### Poisson's ratio and formation energy of crystals of space group P6_3mc

For 8 crystals of space group P6_3mc, the table gives the Poisson's ratio and formation energy as calculated with SevenNet-l3i5+D3(BJ) in SevenNet.

| crystal | Poisson's ratio | formation energy (eV/atom) |
|---|---|---|
| ZnS | 0.3301 | -0.88 |
| ZnHgSe2 | 0.3735 | -0.38 |
| Ga2InN3 | 0.3003 | -0.35 |
| Ga2InP3 | 0.2913 | -0.29 |
| Ga2InAs3 | 0.3073 | -0.24 |
| TiSiC2 | 0.3532 | -0.11 |
| Ga2InSb3 | 0.3330 | -0.05 |
| HfSiC2 | 0.3581 | -0.03 |

In this table, Poisson's ratio and formation energy show no clear relation. The Poisson's ratio averages 0.3080 among the 4 crystals that contain indium and 0.3537 among the rest. ZnHgSe2 tops the table in Poisson's ratio with 0.3735, while Ga2InP3 is at the bottom with 0.2913.